For 11 crystals that contain phosphorus, the maximum zone-centre phonon frequency without LO shift, mean nearest-neighbour distance and minimum optical phonon frequency were calculated with MACE-MPA-0, using MACE 0.3.16. The results are given in the following table.

| crystal | structure | max. phonon at Γ, no LO shift (cm⁻¹) | mean nearest-neighbour distance (Å) | min. optical phonon at Γ (cm⁻¹) |
|---|---|---|---|---|
| AuPO2 | R-3m | 526 | 2.0851 | -331 |
| NaTi2PC | P4mm | 459 | 2.2597 | 95 |
| AuSn2PO6 | Pmm2 | 696 | 1.9863 | -410 |
| TaCrP2 | P3m1 | 322 | 2.3127 | -44 |
| MnCoP | P-62m | 391 | 2.2531 | 131 |
| La2TaPO8 | Cm | 827 | 1.9188 | -544 |
| BaPO3 | P2_1/c | 1023 | 1.7915 | 53 |
| MoP | I4_1md | 309 | 2.4196 | 143 |
| B4Sb3P | P-43m | 480 | 2.1248 | 105 |
| EuZnCdP2 | P3m1 | 267 | 2.6429 | 78 |
| SiGe2P4 | P2_1/m | 452 | 2.2882 | -111 |

In general, the mean nearest-neighbour distance is smaller where the maximum zone-centre phonon frequency without LO shift is higher. Compared with MnCoP, NaTi2PC has a higher maximum zone-centre phonon frequency without LO shift, 459 cm⁻¹ against 391 cm⁻¹. Its mean nearest-neighbour distance, however, is larger: 2.2597 Å against 2.2531 Å. Among these crystals the mean nearest-neighbour distance is largest for EuZnCdP2 (2.6429 Å) and smallest for BaPO3 (1.7915 Å). In the table below, a negative phonon frequency denotes an imaginary frequency. Such a value indicates that the structure is not stable in this form.